### Maximum atomic spin moment and density of states near the Fermi level of crystals of space group P-6m2

Listed here are 6 crystals of space group P-6m2 together with their maximum atomic spin moment and density of states near the Fermi level. The calculations used LDA (VWN) as implemented in FLEUR. The crystal structures were relaxed beforehand with rev-vdW-DF2. Unlike the other columns, the mean atomic mass needs no calculation beyond the formula.

```
crystal,max. spin moment of an atom (μB),mean atomic mass (u),DOS within 0.2 eV of the Fermi level (states/eV per atom)
MnTeS,1.614,71.5,0.653
ReMoS4,0.000,68.4,0.608
CrWSb2Cl2,3.515,91.7,0.884
ReMoTe4,0.001,132.1,0.667
TaCrTe4,2.250,123.9,0.857
VWS4,0.226,60.5,0.501
```

The maximum atomic spin moment is largest for CrWSb2Cl2 and smallest for ReMoS4, at 3.515 μB and 0.000 μB respectively. As a rule, the entries with a larger maximum atomic spin moment are also those with a higher density of states near the Fermi level.

MnTeS and ReMoTe4 go against this: MnTeS has the larger maximum atomic spin moment of the two (1.614 μB against 0.001 μB), yet its density of states near the Fermi level is lower, 0.653 states/eV per atom against 0.667 states/eV per atom. The 3 crystals that contain sulfur have a mean maximum atomic spin moment of 0.613 μB, the others one of 1.922 μB.